### Crystals that contain tellurium: minimum optical phonon frequency, longitudinal speed of sound, Debye temperature and entropy at 298 K

This brief covers 12 crystals that contain tellurium. The minimum optical phonon frequency, longitudinal speed of sound, Debye temperature and entropy at 298 K in the table come from my PET-OMAD-S calculations in UPET.

```
crystal      structure  min. optical phonon at Γ (cm⁻¹)  longitudinal speed of sound (km/s)  elastic Debye temperature (K)  entropy at 298 K (J/(K·mol of atoms))
AgInTe2          I-42d                             32.5                               3.207                            170                                     47
ZnCdTeSe           R3m                             36.4                               3.549                            196                                     43
KInTe2          I4/mcm                             46.0                               2.512                            149                                     48
GePbTeSe           R3m                             47.3                               3.092                            193                                     49
Zn2TeS             R3m                             48.9                               4.229                            258                                     36
GaCuTe2          I-42d                             50.0                               3.724                            215                                     41
TlSbTe2           R-3m                             52.6                               2.762                            160                                     53
CaAgTeF         P4/nmm                             54.0                               3.812                            238                                     39
NaSbTe2           R-3m                             70.0                               3.123                            184                                     48
WTeS             F-43m                             74.7                               3.370                            198                                     33
Na2Te     antifluorite                            133.5                               3.243                            186                                     43
Li2Te     antifluorite                            252.5                               3.700                            246                                     31
```

The longitudinal speed of sound and the Debye temperature tend to rise together in this table. Compare AgInTe2 with GePbTeSe: AgInTe2 has the higher longitudinal speed of sound (3.207 km/s versus 3.092 km/s), but a Debye temperature (170 K) that is lower than that of GePbTeSe (193 K). The highest longitudinal speed of sound in the table belongs to Zn2TeS, at 4.229 km/s, and the lowest to KInTe2, at 2.512 km/s.